Band gaps of crystals that contain gallium

For 14 crystals that contain gallium, we calculated the band gaps with LAK in VASP, and the results are gathered in the table below. The crystal structures used here had been relaxed beforehand with PBE+D3(BJ). Unlike the other columns, the mean atomic mass needs no calculation of the crystal. The formula fixes it.

| crystal | structure | mean atomic mass (u) | band gap (eV) |
|---|---|---|---|
| GaTlSe2 | P-6m2 | 108.0 | 0.411 |
| Ga3InTe4 | P3m1 | 104.3 | 0.409 |
| GaSbTeSe2 | R3m | 95.4 | 0.000 |
| Ga2TeSe | P-3m1 | 86.5 | 0.890 |
| GaInSe2 | P-6m2 | 85.6 | 1.272 |
| Ga3InSe4 | P3m1 | 80.0 | 1.450 |
| Ga2In2Se3S | R3m | 79.8 | 1.121 |
| GaSe | P-6m2 | 74.3 | 1.660 |
| Ga4TeSeS2 | P3m1 | 68.7 | 1.040 |
| NaGaSe2 | P-6m2 | 62.7 | 0.000 |
| Ga2SeS | P6_3mc | 62.6 | 1.827 |
| TaGaCl8 | P2 | 53.4 | 3.193 |
| GaAgH4O4 | P2/m | 24.6 | 1.449 |
| LiGaH4O4 | P2/m | 14.5 | 4.071 |

The band gap of Ga3InSe4 (1.450 eV) is close to that of GaAgH4O4 (1.449 eV). Their mean atomic mass, however, is quite different, 80.0 u for Ga3InSe4 and 24.6 u for GaAgH4O4. Crystals with a larger band gap mostly have a lower mean atomic mass, although this is a tendency rather than a strict rule. Not every pair follows this. Although GaInSe2 has a larger band gap than NaGaSe2 (1.272 eV against 0.000 eV), its mean atomic mass is higher (85.6 u against 62.7 u). For the 10 crystals that contain selenium, the mean band gap comes to 0.967 eV. The remaining crystals average 2.280 eV.